Data set on crystals with the hcp structure, with lattice parameter c, longitudinal speed of sound, basal-plane Drude plasma energy and elastic constant C33

Listed are 6 crystals with the hcp structure with their lattice parameter c, longitudinal speed of sound, basal-plane Drude plasma energy and elastic constant C33, as calculated in GPAW 26.7.0 with PBEsol.

```
crystal  c (Å)  longitudinal speed of sound (km/s)  basal-plane Drude plasma energy (eV)  C33 (GPa)
Os       4.305                                5.96                                   8.1     887.31
Ru       4.249                                7.09                                   8.6     700.92
Be       3.566                               13.26                                   6.1     373.56
Ti       4.591                                6.18                                   3.9     201.85
Ag       4.698                                3.92                                   9.1     195.47
Na       6.189                                3.35                                   6.0      15.97
```

At the top of the range in elastic constant C33 stood Os with 887.31 GPa, and at the bottom Na with 15.97 GPa. Where the elastic constant C33 was higher, the lattice parameter c was mostly smaller. Os and Be did not fit the tendency. Os had the higher elastic constant C33, 887.31 GPa against 373.56 GPa, and still the larger lattice parameter c, 4.305 Å against 3.566 Å.